### Calculated mean nearest-neighbour distance and effective electron mass of crystals of space group P3m1

The following table summarises mean nearest-neighbour distance and effective electron mass for 15 crystals of space group P3m1. The values were computed in VASP at the PBE level.

```
crystal     mean nearest-neighbour distance (Å)  electron mass (mₑ)
Al3In5N8                                 2.0172                0.08
Al3Sb2As                                 2.5892                0.08
MgZnCdTe3                                2.7562                0.09
ZnCd3SeS3                                2.5050                0.11
Zn2BeSeS2                                2.2567                0.18
MgZn3O4                                  1.9988                0.20
Mg6TeSe2S3                               2.5235                0.23
Mg6Te2SeS3                               2.5553                0.23
Pb6TeSe5                                 3.0560                0.23
Sc3AlGa2N6                               1.9959                0.27
Cs3SbAsBr9                               2.9614                0.44
Pb8Te3Se4S                               2.9836                0.54
K2NaNb3O9                                2.0564                0.86
Sc2CS                                    2.2140                1.22
YAl3B2N6                                 1.7684                1.57
```

A clear connection between the effective electron mass and the mean nearest-neighbour distance is not apparent in these data. At the ends of the range of the mean nearest-neighbour distance stand Pb6TeSe5 (3.0560 Å) and YAl3B2N6 (1.7684 Å).